The following table gives calculated density and mean nearest-neighbour distance for 9 crystals that contain nitrogen. The calculations used PBE+D3(BJ) and were carried out in VASP. Note for newcomers: the mean atomic mass column comes from the chemical formula, not from the calculations.

| crystal | structure | density (g/cm³) | mean atomic mass (u) | mean nearest-neighbour distance (Å) |
|---|---|---|---|---|
| InB7P2N6 | Cm | 3.20 | 21.03 | 1.5631 |
| AlB6SbN6 | Fmm2 | 3.10 | 21.26 | 1.5230 |
| MoN | I4/mmm | 7.98 | 54.98 | 2.0754 |
| NaH4C3N3O4 | P-1 | 1.90 | 11.27 | 1.2243 |
| Cs2Zn3N2O | P6/mmm | 3.60 | 63.25 | 2.4411 |
| Ba2N | R-3m | 4.75 | 96.22 | 2.7332 |
| CaLuH2N | P-6m2 | 3.87 | 46.21 | 2.2233 |
| AlB7N8 | Pmm2 | 2.32 | 13.42 | 1.4641 |
| Ga4PN3 | P-43m | 5.41 | 43.99 | 2.0405 |

The table shows a positive tendency between mean nearest-neighbour distance and mean atomic mass. A larger mean nearest-neighbour distance mostly comes with a higher mean atomic mass. When InB7P2N6 and AlB6SbN6 are compared, the tendency is reversed: InB7P2N6 has the larger mean nearest-neighbour distance, 1.5631 Å against 1.5230 Å, yet its mean atomic mass is lower, 21.03 u against 21.26 u. Of the crystals listed, Ba2N has the largest mean nearest-neighbour distance (2.7332 Å) and NaH4C3N3O4 has the smallest mean nearest-neighbour distance (1.2243 Å).